This table lists 18 films that contain oxygen. For each one it gives the minimum direct gap, electron affinity and ionisation energy. All values were calculated with LDA in Quantum ESPRESSO. We didn't relax the structures in this step. They'd been relaxed with PBEsol before.

```
crystal                 crystal structure                    film  minimum direct gap (eV)  electron affinity (eV)  ionisation energy (eV)
SiGeO4(110)                        I4_1md                   8.6 Å                    2.945                    5.79                     8.7
SnO2(110)                          rutile                  16.8 Å                    0.752                    7.03                     7.7
CaV2O6(110)                          C2/m                  13.7 Å                    2.532                    5.13                     7.7
Al2O3(0001)                          R-3c                  10.8 Å                    4.814                    2.11                     6.9
YOF(0001)                            R-3m                  18.8 Å                    4.699                    2.10                     6.7
TiO2(001)                        I4_1/amd                  12.0 Å                    1.772                    5.16                     6.5
MgSiO3(001)                          C2/c                   9.8 Å                    3.144                    3.50                     6.5
Nb2O5(100)                           C2/m                  12.9 Å                    2.334                    4.72                     6.1
RuPbO4(100)                       P-42_1m                   4.7 Å                    0.271                    5.47                     5.7
ZrO2(100)                        P4_2/nmc                   9.0 Å                    3.040                    2.48                     5.5
Rb3Sr3Se2C3O7F3(11-20)                  –  8 Å, Se at the surface                    2.568                    2.66                     5.2
NaYSO(11-20)                         P3m1                   4.2 Å                    2.809                    2.53                     5.1
MgZnO2(110)                        P4/mmm                  10.6 Å                    2.683                    3.60                     4.9
LaYO3(010)                              –  8 Å, La at the surface                    3.173                    1.65                     4.6
BaZnO2(10-10)                      P3_121                  17.0 Å                    2.087                    2.57                     4.5
NaHO(010)                          P2_1/m                  10.1 Å                    2.690                    1.75                     4.3
Na2O(111)                    antifluorite                   9.6 Å                    1.651                    1.75                     3.4
K2HgO2(100)                        I4/mmm                   7.8 Å                    1.428                    1.73                     3.2
```

Put the electron affinity next to the ionisation energy. Mostly, when one goes up, so does the other. The trend isn't perfect. Compare MgZnO2(110) with YOF(0001). Electron affinity: 3.60 eV and 2.10 eV. Ionisation energy: 4.9 eV and 6.7 eV. So MgZnO2(110) has the larger electron affinity, but its ionisation energy is lower. Put RuPbO4(100) and Al2O3(0001) side by side as well. Electron affinity: 5.47 eV for RuPbO4(100), 2.11 eV for Al2O3(0001). So RuPbO4(100) is the one with the larger electron affinity. Ionisation energy: 5.7 eV for RuPbO4(100), 6.9 eV for Al2O3(0001). Here the ionisation energy of RuPbO4(100) is the lower one. The ionisation energy runs from 3.2 eV for K2HgO2(100) up to 8.7 eV for SiGeO4(110). Average the ionisation energy over the 3 crystals that contain sodium. You get 4.3 eV. Over the rest, 6.0 eV.